This entry collects lattice parameter a and density for 9 crystals with the antifluorite structure. None of the values is measured: I calculated all of them in GPAW with MS2.

| crystal | a (Å) | density (g/cm³) |
|---|---|---|
| In2Cu | 6.232 | 8.0 |
| Cu2C | 4.931 | 7.7 |
| Ag2S | 6.158 | 7.0 |
| Cu2S | 5.520 | 6.3 |
| Al2Cu | 5.737 | 4.1 |
| Mg2Sn | 6.762 | 3.6 |
| Li2Te | 6.478 | 3.5 |
| Na2Te | 7.257 | 3.0 |
| K2Te | 8.147 | 2.5 |

A larger lattice parameter a mostly goes with a lower density in this table. In2Cu has a larger lattice parameter a than Cu2S (6.232 Å against 5.520 Å), yet its density is higher: 8.0 g/cm³ against 6.3 g/cm³. In the series Li2Te 6.478 Å, Na2Te 7.257 Å, K2Te 8.147 Å a single element is replaced by the next one down its group each time, and each replacement raises the lattice parameter a. A mean lattice parameter a of 7.294 Å for the 3 crystals that contain tellurium stands against a mean of 5.890 Å for all others. The lattice parameter a ranges from 4.931 Å for Cu2C to 8.147 Å for K2Te.